Computed volume per atom, transverse speed of sound, maximum zone-centre phonon frequency without LO shift and shear modulus across crystals that contain fluorine

The table below lists the volume per atom, transverse speed of sound, maximum zone-centre phonon frequency without LO shift and shear modulus of 15 crystals that contain fluorine, calculated with PET-MAD-S 1.6+D3(BJ) in UPET.

```
crystal             structure  volume per atom (Å³)  transverse speed of sound (km/s)  max. phonon at Γ, no LO shift (cm⁻¹)  shear modulus (GPa)
Al2InF9                P4/mmm                  13.9                              3.95                                   870                   53
Al4N3F3                    C2                   9.6                              5.08                                   861                   92
ScAl2F9                P4/mmm                  13.3                              4.68                                   761                   61
NbGaF8                   Cmmm                  12.3                              2.82                                   747                   34
ScNbF8                   Amm2                  11.8                              2.90                                   721                   34
Sc2In2N3F3                 C2                  13.5                              3.16                                   675                   52
CsRbTiF6                 P3m1                  16.9                              2.05                                   578                   17
Cs2SnF6                 Fm-3m                  20.8                              2.06                                   552                   19
Ca2NF                   P-3m1                  15.3                              3.32                                   540                   34
NaCdF3       cubic perovskite                  16.2                              2.37                                   492                   22
RbYF4                    R-3m                  16.7                              2.60                                   462                   28
NaAsF4                   R-3m                  12.4                              2.31                                   440                   21
NaBiF4                   R-3m                  14.7                              2.03                                   435                   24
Sc2In2As3F3                C2                  21.6                              1.91                                   415                   17
Sc2In2Sb3F3                C2                  24.9                              1.41                                   410                   10
```

Transverse speed of sound and shear modulus tend to rise together here, with some exceptions. Against the tendency, Cs2SnF6 shows a higher transverse speed of sound than NaBiF4 (2.06 km/s vs. 2.03 km/s), while its shear modulus is lower (19 GPa vs. 24 GPa).